## Survey of crystals of space group Amm2 with respect to lattice parameter a and Debye temperature

Listed below are 10 crystals of space group Amm2 together with their lattice parameter a and Debye temperature. Each value is the result of a PET-OMat-S+D3(BJ) calculation performed in UPET.

```
crystal       a (Å)  elastic Debye temperature (K)
ZnCd3Se3S     4.170                          201.7
Mg2CdHgSeS3   4.139                          212.9
AlGaIn2Sb3As  4.387                          227.1
In4SbAsP2     4.319                          239.1
AlIn3Sb2P2    4.334                          247.9
InBAsN        3.479                          253.1
Si3Ge4Pb      4.021                          294.9
GaBAsN        3.330                          330.8
Al4AsP3       3.894                          485.8
Al4P3N        3.653                          563.5
```

There is a general tendency for the lattice parameter a to be smaller in crystals with a higher Debye temperature. The tendency does not hold for AlIn3Sb2P2 and Mg2CdHgSeS3: with 247.9 K the Debye temperature of AlIn3Sb2P2 is higher than the 212.9 K of Mg2CdHgSeS3, while the lattice parameter a of AlIn3Sb2P2, 4.334 Å, is larger than that of Mg2CdHgSeS3, 4.139 Å.

The tendency likewise fails for AlGaIn2Sb3As relative to ZnCd3Se3S. With values of 227.1 K and 201.7 K, the Debye temperature of AlGaIn2Sb3As is higher, whereas its lattice parameter a (4.387 Å) is larger than that of ZnCd3Se3S (4.170 Å). At the two ends of the range in Debye temperature are ZnCd3Se3S, with 201.7 K, and Al4P3N, with 563.5 K. Among the crystals in the table, 4 contain phosphorus. Their mean Debye temperature is 384.1 K, while that of the rest is 253.4 K.